For 15 crystals of three elements, the band gaps were calculated in VASP 6.6.1 at the mBJ level and are listed below. Prior to the calculations, each structure was relaxed with LDA. The mean atomic mass is not a calculated result. It follows directly from the formula.

| crystal | structure | mean atomic mass (u) | band gap (eV) |
|---|---|---|---|
| Na2SO4 | Fddd | 20.3 | 9.449 |
| Si2GeN4 | P1 | 26.4 | 5.324 |
| ZrSi2O6 | C222 | 27.0 | 6.577 |
| Sr3Mo2O9 | R-3c | 42.8 | 3.507 |
| TaVO5 | Pm | 44.6 | 1.534 |
| ScInN2 | C2/m | 46.9 | 2.667 |
| TaNbO5 | Pm | 50.6 | 2.896 |
| AlIn3N4 | Cm | 53.4 | 1.472 |
| GaIn2N3 | P3m1 | 56.9 | 1.195 |
| WSb2O6 | Aea2 | 58.2 | 1.591 |
| GaIn3N4 | Cm | 58.8 | 1.204 |
| PbTiO3 | I4/mcm | 60.6 | 2.112 |
| Hf5SiN8 | I-4 | 73.8 | 2.615 |
| Al2InSb3 | P3m1 | 89.0 | 1.382 |
| AlGa3Sb4 | Pmm2 | 90.4 | 1.078 |

As a general tendency, a larger band gap goes with a lower mean atomic mass in this table. One exception: Hf5SiN8 has the larger band gap (2.615 eV against 1.472 eV for AlIn3N4), yet its mean atomic mass (73.8 u) is higher than that of AlIn3N4 (53.4 u). At the top of the band gap range sits Na2SO4 with 9.449 eV. At the bottom is AlGa3Sb4 with 1.078 eV. Averaged over the 3 crystals that contain silicon, the band gap is 4.839 eV, against 2.507 eV for the rest.